## Mean nearest-neighbour distance, maximum zone-centre phonon frequency without LO shift and minimum optical phonon frequency calculated for crystals that contain nickel

We calculated the mean nearest-neighbour distance, maximum zone-centre phonon frequency without LO shift and minimum optical phonon frequency of 15 crystals that contain nickel with PET-OMat-S in UPET. The table gives the values.

```
crystal              mean nearest-neighbour distance (Å)  max. phonon at Γ, no LO shift (cm⁻¹)  min. optical phonon at Γ (cm⁻¹)
MnNi5Ir6 (P4/mmm)                                 2.5917                                   274                            46.28
Fe3Co3Ni5Pt (Pm)                                  2.4676                                   267                            88.95
Cr3NiC4 (Pmmm)                                    2.0259                                   695                            67.41
TiZn2Ni2Au (P4mm)                                 2.5722                                   228                            66.59
Ni2IrSi2Ge (Pm)                                   2.3907                                   390                            81.46
NiAg2PtRu4 (P4/mmm)                               2.6404                                   249                          −100.32
SrNiCuAs2 (I-4m2)                                 2.6005                                   214                            30.87
MnNiPdGe (F-43m)                                  2.6084                                   211                           106.31
CoNiB (Aem2)                                      2.1195                                   532                           123.08
Zr2HfAl3Ni3 (Amm2)                                2.5737                                   328                           103.57
Al4CoNiPt2 (I4mm)                                 2.5365                                   341                            85.43
NiCu (P4/mmm)                                     2.5062                                   281                           198.40
NiMo5 (P-6m2)                                     2.6902                                   242                           −52.17
TiNiRuW (F-43m)                                   2.6484                                   213                            65.81
NiSi2 (P4/mmm)                                    2.3623                                   479                           169.75
```

The maximum zone-centre phonon frequency without LO shift and the mean nearest-neighbour distance mostly ran in opposite directions: crystals with a higher maximum zone-centre phonon frequency without LO shift generally showed a smaller mean nearest-neighbour distance. Zr2HfAl3Ni3 did not follow this tendency. Its maximum zone-centre phonon frequency without LO shift was higher than that of Fe3Co3Ni5Pt (328 cm⁻¹ against 267 cm⁻¹), yet its mean nearest-neighbour distance was larger, at 2.5737 Å against 2.4676 Å. A further deviation appeared when NiMo5 was compared with MnNiPdGe. The mean nearest-neighbour distance of NiMo5 came out larger (2.6902 Å against 2.6084 Å), although NiMo5 had the higher maximum zone-centre phonon frequency without LO shift (242 cm⁻¹ against 211 cm⁻¹). In this set, the mean nearest-neighbour distance was largest for NiMo5, with 2.6902 Å, and smallest for Cr3NiC4, with 2.0259 Å.

In the table of phonon frequencies, negative values were used to mark imaginary frequencies. Any structure with such a value was taken to be unstable in the form given.